Computed values for sheets that contain selenium: density of states near the Fermi level and work function

Below are the density of states near the Fermi level and work function of 8 sheets that contain selenium. None of these numbers comes from experiment. They were all calculated in GPAW 26.7.0 at the r2SCAN level. Before these calculations, each structure was relaxed with PBE.

```
crystal     DOS within 0.2 eV of the Fermi level (states/eV per atom)  work function (eV)
Ta3Se2S4                                                        0.748               5.831
Ti2SeS2                                                         0.708               4.615
HfWSe2S2                                                        0.519               5.170
Ga2Te2Se                                                        0.361               5.311
HfTaSe4                                                         0.355               4.939
ReWSe4                                                          0.275               4.848
Hf2VSe2S4                                                       0.239               6.029
Ta2PdSe2S4                                                      0.126               5.548
```

Start with the extremes. Hf2VSe2S4 has the largest work function in the table, at 6.029 eV. Ti2SeS2 has the smallest, at 4.615 eV. In this table, knowing the work function of a crystal tells you little about its density of states near the Fermi level. The two are not clearly linked.